Results for films with (001) faces: ionisation energy, electron affinity and band gap

For 13 films with (001) faces, the ionisation energy, electron affinity and band gap were calculated with r2SCAN using VASP, and the results are given below. A prior relaxation with PBE provided the crystal structures for these calculations.

```
crystal,crystal structure,film,ionisation energy (eV),electron affinity (eV),band gap (eV)
RbBH4(001),F-43m,17.4 Å,6.9,0.49,6.36
Li2HIO(001),Pnma,13.2 Å,6.1,1.67,4.39
MgH2(001),rutile,6.0 Å,5.9,1.79,4.16
Sc2AlN3(001),I4/mmm,13.1 Å,3.2,2.67,0.54
TaAlO4(001),C2/m,18.6 Å,7.2,2.90,4.27
KSbS2(001),C2/c,11.9 Å,5.0,3.28,1.68
ScN(001),rock salt,13.6 Å,3.7,3.38,0.34
Ta3N5(001),Cmcm,10.3 Å,5.0,3.43,1.54
PbTe(001),rock salt,19.7 Å,4.8,3.50,1.34
Ge(001),P4_32_12,"8.9 Å, H-capped",5.3,3.72,1.60
Si(001),C2/m,"17.4 Å, H-capped",5.0,4.02,1.00
AgCl(001),rock salt,16.8 Å,5.8,4.22,1.53
SiO2(001),P4_12_12,7.1 Å,8.4,4.35,4.09
```

Where the band gap is larger, the ionisation energy is usually higher too. The tendency does not hold for Li2HIO(001) and SiO2(001). With 4.39 eV against 4.09 eV, Li2HIO(001) leads in band gap, while its ionisation energy of 6.1 eV is lower than the 8.4 eV of SiO2(001). Almost the same band gap (4.16 eV for MgH2(001), 4.09 eV for SiO2(001)) goes with a clearly different ionisation energy (5.9 eV against 8.4 eV).